## Point defects in crystals that contain oxygen compared by outward shift of the neighbours and gap between filled and empty levels

For each of 12 point defects in crystals that contain oxygen the table gives outward shift of the neighbours and gap between filled and empty levels from PBE calculations run in VASP.

| crystal | crystal structure | defect | mean outward shift of neighbours (Å) | gap between filled and empty levels (eV) |
|---|---|---|---|---|
| LaYAl2O6 | R32 | Al-on-La antisite, cell of 40 atoms | -0.501 | 4.2 |
| Mg2GeSnO6 | R3 | Sn-on-Ge antisite, cell of 40 atoms | 0.123 | 3.0 |
| Na2CO3 | C2/m | O vacancy (site 1 of 2), cell of 35 atoms | -0.230 | 2.9 |
| TaInSi2O8 | I-4m2 | O vacancy (2-fold site), cell of 35 atoms | -0.192 | 2.0 |
| MgZn2O3 | P6_3mc | O vacancy (next to 4 Zn), cell of 35 atoms | -0.210 | 1.4 |
| Mg3Zn4O7 | R3m | O vacancy (site 4 of 7), cell of 41 atoms | -0.067 | 0.8 |
| La2HfWO8 | Pc | La vacancy (site 1 of 2), cell of 23 atoms | 0.223 | 0.3 |
| NbFeO4 | Cmmm | Nb vacancy, cell of 35 atoms | 0.206 | 0.0 |
| Sr2ZrSnO6 | I4/m | Sr-on-Zr antisite, cell of 40 atoms | 0.206 | 0.0 |
| ZnIn2O4 | spinel | In vacancy, cell of 27 atoms | 0.190 | 0.0 |
| MgZnCdO3 | Cm | Cd vacancy (site 1 of 2), cell of 35 atoms | 0.089 | 0.0 |
| Mg2TiSiO6 | R3 | Mg vacancy (site 2 of 2), cell of 39 atoms | 0.100 | 0.0 |

Crystals with a larger gap between filled and empty levels tend to have a smaller outward shift of the neighbours. An exception: the Sn-on-Ge antisite in Mg2GeSnO6 has a larger gap between filled and empty levels than the O vacancy in MgZn2O3 (3.0 eV against 1.4 eV), yet its outward shift of the neighbours is larger (0.123 Å against -0.210 Å).